# The elastic constant C11, elastic constant C33 and formation energy of crystals of space group P-6m2

In the following table I have gathered the elastic constant C11, elastic constant C33 and formation energy of 8 crystals of space group P-6m2, which were obtained from PET-MAD-S 1.6 calculations carried out in UPET 0.3.1.

```
crystal    C11 (GPa)  C33 (GPa)  formation energy (eV/atom)
La2HfS2N2     181.32     280.55                     -1.6960
ScZn2S3F      160.73     190.82                     -1.6572
Mg2IBr3        30.22     102.34                     -1.4731
Y2MgGeS6       86.44      74.68                     -1.4646
LaZn3As2P      70.37     180.77                     -0.4632
InPd4Ge       180.01     214.60                     -0.4436
HfRuWC        413.30     472.30                     -0.3034
ZnCdSi         94.59      59.77                      0.2970
```

Crystals with a higher elastic constant C11 tend to have a higher elastic constant C33 as well, although this is a general tendency and not a strict rule. Not all crystals fit this pattern, as the case of ZnCdSi and Mg2IBr3 shows: the elastic constant C11 of ZnCdSi is higher (94.59 GPa against 30.22 GPa), while its elastic constant C33 is lower (59.77 GPa against 102.34 GPa).